I've put the volumes per atom of 9 crystals that contain indium into the table below. The figures come from PBE calculations run in VASP 6.6.1. The mean atomic mass follows from the formula alone and needs no calculation of this kind.

| crystal | structure | volume per atom (Å³) | mean atomic mass (u) |
|---|---|---|---|
| Dy3In5Co6 | Immm | 18.6 | 101.1 |
| In6SbN5 | Cm | 18.7 | 73.4 |
| Zn3InAs2P | P-6m2 | 21.6 | 70.3 |
| In2O3 | Pbcn | 12.9 | 55.5 |
| InI3O9 | P6_3 | 17.2 | 49.2 |
| Sc2GaIn3N6 | P4mm | 12.1 | 49.0 |
| Al2Ga3InAs2N4 | Cm | 15.3 | 48.7 |
| Al2InP3 | R3 | 22.5 | 43.6 |
| Al8GaInP10 | Pm | 21.4 | 35.5 |

As far as this table goes, knowing the mean atomic mass of a crystal tells you little about its volume per atom. The volume per atom is largest for Al2InP3, at 22.5 Å³, and smallest for Sc2GaIn3N6, at 12.1 Å³. With a mean atomic mass of 49.2 u, InI3O9 is very close to Sc2GaIn3N6 at 49.0 u. Their volume per atom is another matter, at 17.2 Å³ and 12.1 Å³ respectively. Split the table into the 3 crystals that contain phosphorus and the rest, and the mean volume per atom is 21.8 Å³ in the first group and 15.8 Å³ in the second.